For each of 11 crystals that contain aluminium, the elastic constant C13 and birefringence were calculated with PBEsol in Quantum ESPRESSO and entered in the table below.

```
crystal    structure  C13 (GPa)  birefringence, extraordinary less ordinary index
Al3As2P         P3m1         41                                              0.00
LiMgAlF6        P312         56                                             -0.01
GaAlN2          R-3m         78                                              0.01
ScAl2InN4       R-3m         93                                              0.02
LaAlO3          R-3c         97                                             -0.02
YAlN2           R-3m         98                                              0.06
YAlN2           P3m1        114                                             -0.14
ScAlN2          P3m1        133                                              0.00
MgAl2GeN4        I-4        143                                             -0.01
ScAl2InN4        I-4        143                                             -0.05
ScAl2GaN4      P-42m        152                                              0.02
```

YAlN2 (R-3m) shows the highest birefringence in the table (0.06), YAlN2 (P3m1) the lowest (-0.14). Between elastic constant C13 and birefringence the table reveals no consistent trend.